Computed band gap and effective hole mass for a set of crystals of three elements

For 12 crystals of three elements, the band gap and effective hole mass were calculated with LDA (VWN) using FLEUR MaX-R8.1, and the results are gathered in the following table. Structural relaxation had been performed earlier with PBEsol, and the resulting crystal structures were used as they were. Whereas the other quantities were calculated, the mean atomic mass is obtained directly from the formula of each crystal.

```
crystal,structure,band gap (eV),mean atomic mass (u),hole mass (mₑ)
MgAl2C2,P-3m1,1.714,20.5,0.616
NaScO2,I4_1/amd,3.424,25.0,1.317
Al4InN5,R-3m,2.749,29.3,0.656
LiZnP,half-Heusler,1.153,34.4,0.213
ZrSiC2,R3m,0.926,35.8,0.751
ScInN2,I4_1/amd,1.526,46.9,0.551
Al3SbAs2,P3m1,0.553,58.8,0.214
Al2SbAs,P-4m2,0.605,62.7,0.174
CaMg2Sb2,P-3m1,0.694,66.4,0.202
TaCoSn,half-Heusler,1.064,119.5,1.215
ZrPtGe,half-Heusler,1.253,119.6,0.385
InTlTe5,I-4,0.307,136.7,0.196
```

There is a general tendency for the effective hole mass to increase along with the band gap: a larger band gap usually goes together with a larger effective hole mass. The comparison between MgAl2C2 and TaCoSn does not fit this picture. The band gap of MgAl2C2 is 1.714 eV, larger than the 1.064 eV of TaCoSn, but the effective hole mass of MgAl2C2 is smaller, at 0.616 mₑ compared with 1.215 mₑ. The mean effective hole mass is 0.197 mₑ among the 3 crystals that contain antimony and 0.656 mₑ among those that do not. The largest effective hole mass in the table is found for NaScO2, namely 1.317 mₑ, and the smallest for Al2SbAs, namely 0.174 mₑ.